Collected below are 6 point defects in crystals that contain silicon and their maximum shift of a host atom and outward shift of the neighbours, each value the result of a PBE calculation in GPAW.

| crystal | crystal structure | defect | max. shift of a host atom (Å) | mean outward shift of neighbours (Å) |
|---|---|---|---|---|
| Si3Ge4Sn | P3m1 | Si-on-Ge antisite (site 5 of 8), cell of 48 atoms | 0.1 | −0.048 |
| Si8Ge3Sn | P3m1 | Ge vacancy (site 2 of 3), cell of 35 atoms | 0.7 | −0.349 |
| Si3Ge4C | P3m1 | Si vacancy (site 1 of 3), cell of 31 atoms | 0.4 | −0.078 |
| SiGe3 | R-3m | Ge vacancy (site 2 of 3), +1% biaxial strain in the (0001) plane, cell of 31 atoms | 0.3 | −0.163 |
| Si2GeC3 | P3m1 | C vacancy (next to 3 Ge and 1 Si), cell of 23 atoms | 0.0 | −0.018 |
| Si2GeO6 | C2 | Si-on-Ge antisite, cell of 36 atoms | 0.2 | −0.127 |

The C vacancy in Si2GeC3 tops the list for outward shift of the neighbours with −0.018 Å, while the Ge vacancy in Si8Ge3Sn comes last with −0.349 Å. Where the maximum shift of a host atom is larger, the outward shift of the neighbours is mostly smaller. Not every pair fits. With a maximum shift of a host atom of 0.4 Å, the Si vacancy in Si3Ge4C is ahead of the Ge vacancy in SiGe3 at 0.3 Å, but its outward shift of the neighbours of −0.078 Å is larger than the −0.163 Å of the Ge vacancy in SiGe3.